**Calculation of effective hole mass, formation energy and mean nearest-neighbour distance for crystals of space group Cm that contain antimony**

The effective hole mass, formation energy and mean nearest-neighbour distance of 9 crystals of space group Cm that contain antimony have been calculated with r2SCAN, using VASP 6.6.1. The results are collected in the following table.

```
crystal        hole mass (mₑ)  formation energy (eV/atom)  mean nearest-neighbour distance (Å)
AlGa4Sb4As              0.095                       −0.26                                2.583
Al2GaInSb4              0.133                       −0.24                                2.682
Al3Ga3Sb4As2            0.180                       −0.32                                2.531
Al4InSb5                0.200                       −0.25                                2.688
Al6Sb5As                0.220                       −0.30                                2.606
Al3Sb2As                0.220                       −0.35                                2.551
Al3Ga3SbAs3P2           0.257                       −0.48                                2.422
Al8In2Sb4AsP5           0.299                       −0.43                                2.460
ScAl2GaSb4              0.376                       −0.30                                2.693
```

Of all entries, ScAl2GaSb4 has the largest mean nearest-neighbour distance, at 2.693 Å, while Al3Ga3SbAs3P2 has the smallest, at 2.422 Å. Where the mean nearest-neighbour distance is larger, the formation energy is mostly higher too. An exception is found in ScAl2GaSb4 and Al2GaInSb4: the mean nearest-neighbour distance of ScAl2GaSb4 is larger (2.693 Å against 2.682 Å), yet its formation energy is lower (−0.30 eV/atom against −0.24 eV/atom).